This table covers 9 crystals of space group Fm-3m. For each, it gives the band gap, density, effective electron mass and mean nearest-neighbour distance. We calculated them with optB88-vdW in CP2K.

```
crystal     band gap (eV)  density (g/cm³)  electron mass (mₑ)  mean nearest-neighbour distance (Å)
Ca6BiSbN2           0.383              4.3               0.145                                 2.65
BaSrTi2O6           1.730              5.5               0.581                                 2.16
Na2YAuCl6           1.801              3.1               0.392                                 2.84
Cs2NaInCl6          2.865              3.5               0.441                                 2.81
Cs2NaAlCl6          3.953              3.3               0.422                                 2.65
Cs2LiYCl6           4.881              3.3               1.449                                 2.82
Cs2NaYCl6           5.094              3.2               2.076                                 2.86
Cs2NaLaCl6          5.117              3.2               1.779                                 2.95
LuYF6               6.352              3.9               0.614                                 2.15
```

In most cases, a larger band gap comes with a larger effective electron mass. An exception is Cs2NaAlCl6. Its band gap of 3.953 eV is larger than the 1.730 eV of BaSrTi2O6. Its effective electron mass of 0.422 mₑ is smaller than the 0.581 mₑ of BaSrTi2O6. LuYF6 likewise goes against the tendency when set beside Cs2NaYCl6. Its band gap of 6.352 eV exceeds the 5.094 eV of Cs2NaYCl6. However, the effective electron mass of LuYF6 is smaller: 0.614 mₑ, against 2.076 mₑ for Cs2NaYCl6. Crystals that contain caesium number 5. On average their band gap is 4.382 eV, against 2.567 eV for the others.